This table collects calculated band gaps for 7 crystals that contain aluminium, obtained with HSEsol in VASP. Before these calculations, all structures had been relaxed with rVV10. Mean atomic masses are taken from the formulas, while all other values are calculated.

```
crystal    structure  mean atomic mass (u)  band gap (eV)
AlB2PN2           Cm                 17.93           2.18
CaAlSiH         P3m1                 24.04           0.83
SrAlSiH         P3m1                 35.92           1.07
Al4TeSeS2       P3m1                 47.33           1.31
AlGaSbN         P3m1                 58.12           0.00
AlGaSbP         P3m1                 62.36           0.00
AlSiPbH         P3m1                 65.82           0.00
```

Crystals with a higher mean atomic mass mostly have a smaller band gap, though not without exception. Al4TeSeS2 has a higher mean atomic mass than CaAlSiH (47.33 u against 24.04 u), yet its band gap is larger: 1.31 eV against 0.83 eV. Whether each of these crystals can be made is not shown by calculations of this kind. Some of them exist only on paper.